Project table of crystals that contain lithium with density, Fermi velocity and volume per atom

We ran SCAN calculations in GPAW 26.7.0 on 10 crystals that contain lithium and collected their density, Fermi velocity and volume per atom in the table below. Keep in mind that the mean atomic mass is fixed by the formula and is not an output of the calculations.

| crystal | density (g/cm³) | mean Fermi velocity (×10⁵ m/s) | volume per atom (Å³) | mean atomic mass (u) |
|---|---|---|---|---|
| LiPt3 (Cu3Au type) | 17.831 | 6.38 | 13.79 | 148 |
| LiIr (WC type) | 12.813 | 4.46 | 12.90 | 100 |
| LiGaTe2 (R-3m) | 5.609 | 4.63 | 24.56 | 83 |
| LiGa3 (Cu3Au type) | 5.626 | 13.87 | 15.95 | 54 |
| Li2GaPd (F-43m) | 5.811 | 9.09 | 13.58 | 48 |
| Li2AlPd (F-43m) | 4.465 | 8.90 | 13.69 | 37 |
| Li3In (Fm-3m) | 3.107 | 8.90 | 18.13 | 34 |
| Li3Cd (Fm-3m) | 3.066 | 8.16 | 18.04 | 33 |
| LiNiO2 (R-3m) | 4.834 | 1.91 | 8.38 | 24 |
| Li3Zn (Fm-3m) | 2.203 | 7.74 | 16.24 | 22 |

Plotting the Fermi velocity against the volume per atom for this set gives no clear pattern. LiGa3 and Li3Zn have nearly the same volume per atom, 15.95 Å³ and 16.24 Å³, but clearly different values of the Fermi velocity, 13.87 ×10⁵ m/s and 7.74 ×10⁵ m/s. The Fermi velocity ranges from 1.91 ×10⁵ m/s for LiNiO2 up to 13.87 ×10⁵ m/s for LiGa3.